The table that follows gives calculated values of c-axis phonon-limited resistivity at 300 K, Drude plasma energy and lattice parameter a for 6 crystals of space group P4/nmm. All calculations were run in the unnamed code with r2SCAN.

<table>
<tr><th>crystal</th><th>c-axis phonon-limited resistivity at 300 K (μΩ cm)</th><th>Drude plasma energy (eV)</th><th>a (Å)</th></tr>
<tr><td>TiVAs</td><td>121</td><td>2.938</td><td>3.466</td></tr>
<tr><td>TiVN</td><td>22</td><td>4.832</td><td>3.038</td></tr>
<tr><td>TaNi</td><td>23</td><td>4.843</td><td>3.139</td></tr>
<tr><td>TaPd</td><td>25</td><td>4.940</td><td>3.288</td></tr>
<tr><td>AuRh</td><td>23</td><td>4.956</td><td>2.788</td></tr>
<tr><td>TaPt</td><td>26</td><td>5.222</td><td>3.344</td></tr>
</table>

Across these crystals, lattice parameter a and Drude plasma energy appear to vary independently of one another.